For each of 7 crystals with the zinc-blende structure, the table gives effective electron mass and lattice parameter a. These are revTPSS results obtained with VASP 6.6.1.

| crystal | electron mass (mₑ) | a (Å) |
|---|---|---|
| CdS | 0.129 | 5.906 |
| CuI | 0.163 | 5.992 |
| SiC | 0.278 | 4.357 |
| CuCl | 0.224 | 5.360 |
| GaP | 0.302 | 5.456 |
| CdTe | 0.074 | 6.558 |
| CuBr | 0.149 | 5.670 |

GaP has the largest effective electron mass in the table (0.302 mₑ), CdTe the smallest (0.074 mₑ). Crystals with a larger lattice parameter a mostly have a smaller effective electron mass. One exception: CuI, with lattice parameter a 5.992 Å, has an effective electron mass of 0.163 mₑ, while CdS, with lattice parameter a 5.906 Å, has 0.129 mₑ. So CuI has the larger lattice parameter a but its effective electron mass is larger. With only one element changing down its group, the effective electron mass does not move monotonically (CuCl 0.224 mₑ, CuBr 0.149 mₑ, CuI 0.163 mₑ).